Calculated elastic constant C11, minimum optical phonon frequency and elastic constant C33 for crystals of space group P-6m2

The table below lists the elastic constant C11, minimum optical phonon frequency and elastic constant C33 of 9 crystals of space group P-6m2, calculated with PET-OMat-S in UPET.

```
crystal	C11 (GPa)	min. optical phonon at Γ (cm⁻¹)	C33 (GPa)
Al6CoAu	101.61	-125	172.6
Ag2AuSn	84.15	36	129.5
InNi4Sb	211.10	44	261.9
Ta4AlInC2	306.39	55	298.9
ZrHfAl3C4	390.21	58	339.3
Cr4AlSnC2	247.38	75	253.8
Co3NiCu3Ag	243.49	83	269.1
AlCo6W	319.31	107	369.2
CrMoCN	552.74	124	814.9
```

Of all entries, CrMoCN has the highest elastic constant C11, at 552.74 GPa, while Ag2AuSn has the lowest elastic constant C11, at 84.15 GPa. Where a crystal has a higher elastic constant C33 than another, its elastic constant C11 is in most cases higher as well. An exception is found for InNi4Sb and Cr4AlSnC2: InNi4Sb has the higher elastic constant C33 of the two (261.9 GPa against 253.8 GPa), yet its elastic constant C11 is lower (211.10 GPa against 247.38 GPa). Averaged over the 4 crystals that contain carbon, the elastic constant C11 comes to 374.18 GPa, while the other crystals give a mean of 191.93 GPa. A negative entry among the phonon frequencies should be read as an imaginary frequency, which means that the structure is unstable in this form.